**Longitudinal speed of sound and elastic constant C33, crystals of space group P3m1**

Entries: 13 crystals of space group P3m1. For each, longitudinal speed of sound and elastic constant C33 as calculated with PET-MAD-S 1.6 (UPET).

```
crystal     longitudinal speed of sound (km/s)  C33 (GPa)
In3As2P                                   4.19     106.95
CdHgTeS                                   3.13      77.91
Ti2AlRu                                   5.77     258.69
Cd2HgTeS2                                 3.36      78.93
B3SbAsP                                   7.49     330.47
Nb2W2CN3                                  6.70     576.67
Si5C                                      8.65     261.49
Si3Ge                                     7.04     189.54
ZrHf3Nb2N6                                5.89     327.01
CaAlAs                                    5.33      59.65
Al5In3P8                                  6.17     160.21
In2SbP                                    3.96     104.55
Al3SbP2                                   6.08     141.77
```

In most rows a higher elastic constant C33 goes with a higher longitudinal speed of sound. Counterexample: elastic constant C33 of Nb2W2CN3 is higher than that of Si5C (576.67 GPa, 261.49 GPa), yet the longitudinal speed of sound of Nb2W2CN3 is lower (6.70 km/s, 8.65 km/s). ZrHf3Nb2N6 and Si3Ge also go against the trend: ZrHf3Nb2N6 has the higher elastic constant C33 (327.01 GPa vs. 189.54 GPa), but its longitudinal speed of sound is lower (5.89 km/s vs. 7.04 km/s).